### Lattice parameter a and Fermi velocity for a set of crystals of space group I4/mmm

OFR2 calculations in VASP 6.6.1 give the lattice parameter a and Fermi velocity of the 8 crystals of space group I4/mmm listed here. The mean atomic mass needs no calculation beyond the formula.

```
crystal  mean atomic mass (u)  a (Å)  mean Fermi velocity (×10⁵ m/s)
V2Al                       43  3.100                            2.85
VNi3                       57  3.483                            2.79
V2Ga                       57  3.114                            2.70
NbNi3                      67  3.594                            4.03
V2In                       72  3.174                            3.58
Cu3Sn                      77  3.834                            9.88
TaNi3                      89  3.592                            4.37
HgO                       108  3.432                            3.13
```

A larger lattice parameter a tends to go with a higher Fermi velocity. Exceptions exist. For VNi3, the lattice parameter a is 3.483 Å and the Fermi velocity 2.79 ×10⁵ m/s, for V2In they are 3.174 Å and 3.58 ×10⁵ m/s, so the lattice parameter a of VNi3 is larger while its Fermi velocity is lower. In the series V2Al 2.85 ×10⁵ m/s, V2Ga 2.70 ×10⁵ m/s, V2In 3.58 ×10⁵ m/s, one element moves down its group, but the Fermi velocity does not change in one direction throughout. The Fermi velocity ranges from 2.70 ×10⁵ m/s for V2Ga to 9.88 ×10⁵ m/s for Cu3Sn. Averaged over the 4 crystals that contain vanadium, the Fermi velocity is 2.98 ×10⁵ m/s, against 5.35 ×10⁵ m/s for the others.